For 17 crystals of three elements I computed the minimum optical phonon frequency, formation energy and Young's modulus with optB88-vdW in SIESTA 5.4.2, and the results are collected in the table below.

```
crystal          structure  min. optical phonon at Γ (cm⁻¹)  formation energy (eV/atom)  Young's modulus (GPa)
YAlO3     cubic perovskite                              -60                       -3.60                 353.12
ReTcO6              P4/mmm                              -70                       -1.78                 307.69
HfSeS                 P3m1                              103                       -1.66                  65.09
LiBiCl4               C2/m                               66                       -1.65                  29.41
Rb2Sn2O5            P4/mmm                               82                       -1.63                  81.65
KHgCl3    cubic perovskite                              -34                       -1.45                  30.81
Al4PN3                  Cm                              149                       -1.25                 204.69
Al2SeS                 R3m                               73                       -1.04                  45.02
CdHgS2                P3m1                               26                       -0.58                  35.94
PtSnS4                C2/m                               94                       -0.56                  61.24
LiMgSb              P4/nmm                               74                       -0.55                  64.46
TaNbAs2               Imm2                              126                       -0.52                 225.64
LiMgBi              P4/nmm                               51                       -0.42                  53.04
Al3Sb2As             I-4m2                               65                       -0.36                  79.88
GeSeS                 P2/m                               73                       -0.29                  50.68
In4Sb3P              P-43m                               37                       -0.10                  51.56
V6NiCu                Pm-3                              148                       -0.06                 229.71
```

In this table the minimum optical phonon frequency and the Young's modulus show no clear relation to each other. Looking at the Young's modulus, the extremes are YAlO3 at 353.12 GPa and LiBiCl4 at 29.41 GPa. Taking only the 3 crystals that contain oxygen, the average Young's modulus is 247.49 GPa, compared with 87.66 GPa for those that do not. The phonon frequencies are given with a sign convention in which imaginary values appear as negative numbers. If you see one, the structure is not stable in the form shown.